# Cobalt-doped crystals: calculated change in volume per atom, substitution energy and distance to the site's neighbours

We report the change in volume per atom, substitution energy and distance to the site's neighbours of 7 cobalt-doped crystals, calculated at the PET-OMat-S level with UPET 0.3.1.

\begin{tabular}{lrrrrr}
\hline
crystal & crystal structure & defect & change in volume (\%) & substitution energy (eV) & mean distance to neighbours (Å) \\
\hline
FePd & R-3m & Co-doped, cell of 32 atoms & -0.23 & 0.110 & 2.6812 \\
NiPd & R-3m & Co-doped, cell of 32 atoms & 0.02 & 0.053 & 2.6453 \\
NiMoP & P-62m & Co-doped, cell of 27 atoms & -0.11 & -0.136 & 2.5823 \\
GaFe3 & Fm-3m & Co-doped, cell of 32 atoms & 0.11 & 0.172 & 2.4770 \\
SiSn & P3m1 & Co-doped, cell of 24 atoms & -1.93 & 1.097 & 2.3930 \\
Si3Sn & R3m & Co-doped, cell of 28 atoms & -2.01 & 1.402 & 2.3449 \\
Si2Sn & P3m1 & Co-doped, cell of 48 atoms & -1.00 & 1.347 & 2.2918 \\
\hline
\end{tabular}

Crystals with a higher substitution energy tend to have a smaller distance to the site's neighbours. Compare Co-doped FePd and Co-doped NiMoP: the substitution energy is higher for Co-doped FePd (0.110 eV against -0.136 eV), while the distance to the site's neighbours of Co-doped FePd is larger (2.6812 Å against 2.5823 Å).

We consider neutral defects only, and their energies assume atoms are exchanged with the pure elements.